We calculated the surface energy, mean nearest-neighbour distance and band gap of 11 films with (100) faces that contain tellurium with PBEsol in GPAW and give the results in the table.

<table>
<tr><th>crystal</th><th>crystal structure</th><th>film</th><th>surface energy (J/m²)</th><th>mean nearest-neighbour distance (Å)</th><th>band gap (eV)</th></tr>
<tr><td>Y2TeO2(100)</td><td>I4/mmm</td><td>5.8 Å</td><td>1.376</td><td>2.35</td><td>0.000</td></tr>
<tr><td>ZnHg2Te2Se(100)</td><td>Imm2</td><td>6.6 Å</td><td>0.239</td><td>2.61</td><td>0.816</td></tr>
<tr><td>ZnCdHgTe3(100)</td><td>Imm2</td><td>4.5 Å</td><td>0.220</td><td>2.66</td><td>1.631</td></tr>
<tr><td>TaBiTe4(100)</td><td>Pmn2_1</td><td>5.8 Å</td><td>0.400</td><td>2.74</td><td>0.324</td></tr>
<tr><td>In2Te5(100)</td><td>I4/m</td><td>8.0 Å</td><td>0.239</td><td>2.76</td><td>1.217</td></tr>
<tr><td>LiSbTe2(100)</td><td>P-42_1m</td><td>3.7 Å</td><td>0.395</td><td>2.77</td><td>0.000</td></tr>
<tr><td>TiWTe8(100)</td><td>P422</td><td>12.9 Å</td><td>0.227</td><td>2.82</td><td>0.000</td></tr>
<tr><td>TaNbTe8(100)</td><td>P422</td><td>13.0 Å</td><td>0.171</td><td>2.87</td><td>0.000</td></tr>
<tr><td>Cd2Pb3Te5(100)</td><td>C2/m</td><td>12.8 Å</td><td>0.352</td><td>2.91</td><td>0.651</td></tr>
<tr><td>BaHfTe3(100)</td><td>Pnma</td><td>12.0 Å</td><td>0.448</td><td>2.91</td><td>0.580</td></tr>
<tr><td>Te(100)</td><td>Cmmm</td><td>6.8 Å</td><td>0.260</td><td>3.04</td><td>0.000</td></tr>
</table>

Of the crystals in the table, Y2TeO2(100) has the highest surface energy, 1.376 J/m², and TaNbTe8(100) the lowest, 0.171 J/m². Knowing the band gap of a crystal in this set says little about its surface energy.